Computed values for crystals of space group R3m: formation energy and minimum direct gap

The table lists the formation energy and minimum direct gap of 8 crystals of space group R3m. The values were calculated with PBEsol in VASP. Unlike the other values, the mean atomic mass follows directly from the formula.

```
crystal,formation energy (eV/atom),minimum direct gap (eV),mean atomic mass (u)
ZrTiSn2O6,-2.4629,2.203,47
Ag2IBr,-0.3604,0.888,106
Al2Ga3P5,-0.4720,1.787,42
SnPb3Te2Se2,-0.4283,0.193,144
CuAgBr2,-0.3428,0.347,83
Sc3GaIn3N7,-0.8316,0.871,46
ZrSnO3,-2.5656,2.673,52
ZrC,-0.2756,0.637,52
```

- Most crystals with a higher formation energy show a smaller minimum direct gap.
- The tendency does not hold for ZrC and SnPb3Te2Se2. The formation energy of ZrC is higher: -0.2756 eV/atom against -0.4283 eV/atom. But its minimum direct gap is larger: 0.637 eV against 0.193 eV.
- The mean formation energy is -1.8189 eV/atom for the 3 crystals that contain tin. It is -0.4565 eV/atom for the rest.